Shortest interatomic distance and band gap across crystals that contain oxygen

Here is a table of 15 crystals that contain oxygen with their shortest interatomic distance and band gap, all calculated with PBEsol in the unnamed plane-wave code.

| crystal | structure | shortest distance (Å) | band gap (eV) |
|---|---|---|---|
| HfO2 | Pca2_1 | 2.03 | 4.4 |
| LiNbO3 | R3c | 1.88 | 3.5 |
| BaZrO3 | cubic perovskite | 2.09 | 3.2 |
| CdTiO3 | R-3 | 1.88 | 3.0 |
| TiO2 | C2/m | 1.76 | 2.8 |
| KNbO3 | cubic perovskite | 1.99 | 1.5 |
| TiHgO3 | R-3c | 1.97 | 1.5 |
| TeO2 | fluorite | 2.31 | 0.7 |
| WO3 | P4/nmm | 1.75 | 0.6 |
| Cu2O | Pn-3m | 1.83 | 0.6 |
| Cd2SnO4 | Pbam | 2.06 | 0.5 |
| BiFeO3 | P4mm | 1.81 | 0.4 |
| Ca3GeO | Imma | 2.34 | 0.0 |
| V2O3 | corundum | 1.95 | 0.0 |
| CoPdO2 | R-3m | 1.89 | 0.0 |

Ca3GeO has the largest shortest interatomic distance, at 2.34 Å, while WO3 has the smallest, at 1.75 Å. I could not see any consistent connection between the shortest interatomic distances and the band gaps in this set.